## Calculated density and Debye temperature of crystals of space group Im-3m that contain iridium

We list below the density and Debye temperature of 7 crystals of space group Im-3m that contain iridium. None of these numbers is measured: all come from PBEsol calculations run in VASP 6.6.1.

```
crystal   density (g/cm³)  elastic Debye temperature (K)
AlGa3Ir4            15.24                         287.97
Ga4CoIr3            14.23                         282.15
Al3GaIr4            14.16                         370.69
ScAl3Ir4            13.23                         404.83
Sc3AlIr4            12.50                         359.95
Al4RhIr3            12.27                         432.19
Al4Rh3Ir             9.58                         463.70
```

The density and the Debye temperature tend to move in opposite directions: crystals with a higher density usually have a lower Debye temperature. AlGa3Ir4 and Ga4CoIr3 go against this. Although AlGa3Ir4 has the higher density of the two (15.24 g/cm³ and 14.23 g/cm³), its Debye temperature of 287.97 K is higher than the 282.15 K of Ga4CoIr3. Of the crystals in the table, 3 contain gallium. Their mean density is 14.54 g/cm³, while that of the others is 11.89 g/cm³.